## The formation energy, bulk modulus and density of crystals of four elements

This table brings together 9 crystals of four elements and their formation energy, bulk modulus and density. The numbers come from PET-MAD-S 1.6 calculations run in UPET. Keep in mind that the mean atomic mass column is taken from the formula, not from the calculations.

```
crystal      structure  formation energy (eV/atom)  bulk modulus (GPa)  mean atomic mass (u)  density (g/cm³)
AlCdIr4B4         C2/m                     -0.3372                 191                    95            13.30
La2InAu2Ge        P3m1                     -0.8540                  73                   143             9.44
In4AsP2N           R3m                     -0.1673                  71                    76             5.37
Cs2TiAg2Te4   P4_2/mcm                     -0.9006                  20                   116             5.35
Cs2PtH3F3         Fmm2                     -1.4653                  18                    58             4.91
Ca2MgZnPd         Imm2                     -0.4531                  42                    55             3.86
Al6SbAs2P3          Pm                     -0.5781                  69                    44             3.21
Al2GaB2P5          R3m                     -0.3278                 100                    30             2.96
SrCa3Zn2P4        Amm2                     -1.0247                  42                    46             2.87
```

No crystal here goes above the bulk modulus of AlCdIr4B4, which is 191 GPa, or below that of Cs2PtH3F3, which is 18 GPa. If you sort the crystals by formation energy, the bulk modulus generally climbs along with it, if not at every single step. Not all crystals follow this pattern. The formation energy is higher for In4AsP2N (-0.1673 eV/atom) than for AlCdIr4B4 (-0.3372 eV/atom), whereas the bulk modulus of In4AsP2N (71 GPa) is lower than that of AlCdIr4B4 (191 GPa). On average, the bulk modulus is 120 GPa for the 3 crystals that contain aluminium and 44 GPa for the rest.